### Calculated density and mean nearest-neighbour distance of crystals that contain nitrogen

This table covers 12 crystals that contain nitrogen. The columns give density and mean nearest-neighbour distance, calculated with MACE-MPA-0 in MACE 0.3.16. The mean atomic mass is not a calculated result. It follows from the formula.

\begin{tabular}{lrrrr}
\hline
crystal & structure & density (g/cm³) & mean nearest-neighbour distance (Å) & mean atomic mass (u) \\
\hline
Si3Sn3N8 & Cc & 4.79 & 1.82 & 39.5 \\
TaNbN2 & Ama2 & 11.49 & 2.22 & 75.5 \\
Sc5In2N7 & I-4m2 & 4.34 & 2.13 & 39.5 \\
Zr6CN5 & C2/m & 7.05 & 2.30 & 52.4 \\
ScGa3In2N6 & Pm & 5.78 & 2.02 & 47.3 \\
V3N & P-6m2 & 5.97 & 2.23 & 41.7 \\
WMo3N4 & C2/m & 11.02 & 2.17 & 66.0 \\
Ta3N5 & Cmcm & 9.85 & 2.01 & 76.6 \\
AlInBN3 & P2\_1 & 5.32 & 1.75 & 32.4 \\
TiMoN2 & Pmma & 7.17 & 2.15 & 43.0 \\
La2AsN & P4/mmm & 6.22 & 2.90 & 91.7 \\
ScAlGa2N4 & P-42m & 4.59 & 1.95 & 33.4 \\
\hline
\end{tabular}

Crystals with a higher mean atomic mass mostly have a larger mean nearest-neighbour distance as well. Ta3N5 and V3N break the trend. The mean atomic mass is higher for Ta3N5 (76.6 u) than for V3N (41.7 u). The mean nearest-neighbour distance is smaller for Ta3N5 (2.01 Å) than for V3N (2.23 Å). The mean nearest-neighbour distance is largest for La2AsN (2.90 Å) and smallest for AlInBN3 (1.75 Å).